Values of density of states near the Fermi level, outward shift of the neighbours and maximum shift of a host atom for 6 aluminium vacancies in crystals that contain nitrogen follow. They were calculated with PBEsol in the unnamed plane-wave code.

| crystal | crystal structure | defect | DOS within 0.4 eV of the Fermi level (states/eV per atom) | mean outward shift of neighbours (Å) | max. shift of a host atom (Å) |
|---|---|---|---|---|---|
| Ti3AlN4 | P3m1 | Al vacancy, cell of 31 atoms | 0.43 | 0.33 | 0.8 |
| Al3GaSbN3 | – | Al vacancy (site 3 of 3), sheet, cell of 31 atoms | 0.29 | 0.19 | 0.6 |
| AlTlNi6N2 | P4/mmm | Al vacancy, cell of 39 atoms | 0.61 | 0.10 | 0.1 |
| AlW2N | P6_3/mmc | Al vacancy, cell of 31 atoms | 0.54 | 0.00 | 0.0 |
| Ti2AlN | Cmcm | Al vacancy, −0.5% biaxial strain in the (10-10) plane, cell of 31 atoms | 0.54 | -0.01 | 0.1 |
| Hf6Al2CN | C2/m | Al vacancy, cell of 29 atoms | 0.60 | -0.03 | 0.1 |

The Al vacancy in Ti3AlN4 has the largest maximum shift of a host atom (0.8 Å), the Al vacancy in AlW2N the smallest maximum shift of a host atom (0.0 Å). A larger maximum shift of a host atom tends to go with a larger outward shift of the neighbours, with some exceptions. Compared with the Al vacancy in AlW2N, the Al vacancy in Hf6Al2CN has the larger maximum shift of a host atom (0.1 Å against 0.0 Å), yet its outward shift of the neighbours of -0.03 Å is smaller than the 0.00 Å of the Al vacancy in AlW2N.